## Computed density, formation energy and volume per atom of crystals that contain molybdenum

The calculations covered 8 crystals that contain molybdenum. They were done in Quantum ESPRESSO 7.5 with PBEsol. The table records the density, formation energy and volume per atom for each.

| crystal | structure | density (g/cm³) | formation energy (eV/atom) | volume per atom (Å³) |
|---|---|---|---|---|
| WMo3N4 | P-6m2 | 11.1 | −0.601 | 9.85 |
| ZrHfMo2O8 | Pmmm | 7.9 | −2.609 | 10.27 |
| Nb2WMoO8 | Pmmm | 7.3 | −2.271 | 11.29 |
| NbMoN | P4/nmm | 9.2 | −0.934 | 12.15 |
| W2MoTeO12 | P1 | 6.1 | −1.774 | 13.30 |
| ZrIr2MoSi2 | Pmc2_1 | 11.7 | −0.886 | 14.80 |
| ReMo3 | Pm-3n | 12.9 | 0.007 | 15.26 |
| W3Mo2 | C2/m | 15.9 | −0.006 | 15.52 |

The density ranged from 6.1 g/cm³ for W2MoTeO12 to 15.9 g/cm³ for W3Mo2. A higher formation energy generally went with a higher density. This was a tendency, not a strict rule.

Compare W2MoTeO12 with ZrHfMo2O8. The formation energy of W2MoTeO12 was −1.774 eV/atom, that of ZrHfMo2O8 was −2.609 eV/atom. The density came to 6.1 g/cm³ and 7.9 g/cm³. So the density of W2MoTeO12 was lower, against the tendency. The mean density was 7.1 g/cm³ for the 3 crystals that contain oxygen. It was 12.2 g/cm³ for all other crystals.

These were calculated crystals. The calculations did not show that all can be made, and some exist only on paper.